Band gap and ionisation energy in a set of films with (111) faces that contain silicon

The table below lists the band gap and ionisation energy of 6 films with (111) faces that contain silicon, calculated with PBEsol in Quantum ESPRESSO 7.5.

<table>
<tr><th>crystal</th><th>crystal structure</th><th>film</th><th>band gap (eV)</th><th>ionisation energy (eV)</th></tr>
<tr><td>Si3Cl(111)</td><td>–</td><td>9 Å, H-capped, Cl at the surface</td><td>0.815</td><td>5.66</td></tr>
<tr><td>Mg2Si(111)</td><td>antifluorite</td><td>14.6 Å</td><td>0.381</td><td>3.33</td></tr>
<tr><td>Si3F(111)</td><td>–</td><td>9 Å, H-capped, F at the surface</td><td>0.766</td><td>6.56</td></tr>
<tr><td>Si(111)</td><td>diamond</td><td>9.5 Å, H-capped</td><td>1.006</td><td>4.79</td></tr>
<tr><td>Si3Br(111)</td><td>–</td><td>10 Å, H-capped, Br at the surface</td><td>0.759</td><td>5.35</td></tr>
<tr><td>Si3H(111)</td><td>–</td><td>10 Å, H-capped, H at the surface</td><td>1.014</td><td>4.86</td></tr>
</table>

Among the entries, Si3H(111) has the largest band gap, at 1.014 eV, and Mg2Si(111) has the smallest band gap, at 0.381 eV. No clear relation between band gap and ionisation energy can be seen in this table.